# The distance to the site's neighbours and change in volume per atom of point defects in crystals that contain molybdenum as calculated

Listed here are the distance to the site's neighbours and change in volume per atom of 14 point defects in crystals that contain molybdenum, each value calculated with MACE-MPA-0 in MACE 0.3.16.

| crystal | crystal structure | defect | mean distance to neighbours (Å) | change in volume (%) |
|---|---|---|---|---|
| Ru3Mo | P6_3/mmc | 25% V | 2.7109 | -1.0 |
| TaWMo2 | Heusler | Mn-doped, cell of 32 atoms | 2.7473 | -0.6 |
| Al10CoMo | R-3 | 2.5% Zn | 2.7719 | -0.2 |
| MoSiGe | I4mm | 11.1% W | 2.6819 | 0.0 |
| TiMo7 | Cmmm | Nb-doped, cell of 32 atoms | 2.7521 | 0.4 |
| V5Mo | P-3m1 | W-doped, cell of 36 atoms | 2.6299 | 0.8 |
| W3Mo2 | Fmmm | 16.7% Nb | 2.7704 | 1.3 |
| Mo6SnS8 | R-3 | 12.5% Se | 2.5174 | 1.4 |
| WMoN2 | Pmm2 | Sn-doped, cell of 32 atoms | 2.2374 | 1.8 |
| TiMoC | P3m1 | S-doped, cell of 27 atoms | 2.2775 | 2.4 |
| NbVMoO8 | Cm | 12.5% F | 2.1517 | 2.7 |
| W2MoN3 | P-6m2 | S-doped, cell of 24 atoms | 2.2925 | 3.4 |
| CoMoSi | half-Heusler | 25% Ru | 2.5083 | 3.7 |
| MoP2 | Cmc2_1 | 25% Ag | 2.6358 | 5.7 |

Of the crystals listed, Al10CoMo with 2.5% Zn has the largest distance to the site's neighbours (2.7719 Å) and NbVMoO8 with 12.5% F the smallest distance to the site's neighbours (2.1517 Å). Where the distance to the site's neighbours is larger, the change in volume per atom tends to be smaller.

One deviation concerns MoP2 with 25% Ag and Sn-doped WMoN2: with 2.6358 Å against 2.2374 Å, MoP2 with 25% Ag has the larger distance to the site's neighbours, yet its change in volume per atom, 5.7 %, is larger than the 1.8 % of Sn-doped WMoN2. I would point to W-doped V5Mo and MoP2 with 25% Ag, whose distance to the site's neighbours is 2.6299 Å and 2.6358 Å, nearly the same, while the change in volume per atom is 0.8 % for W-doped V5Mo and 5.7 % for MoP2 with 25% Ag.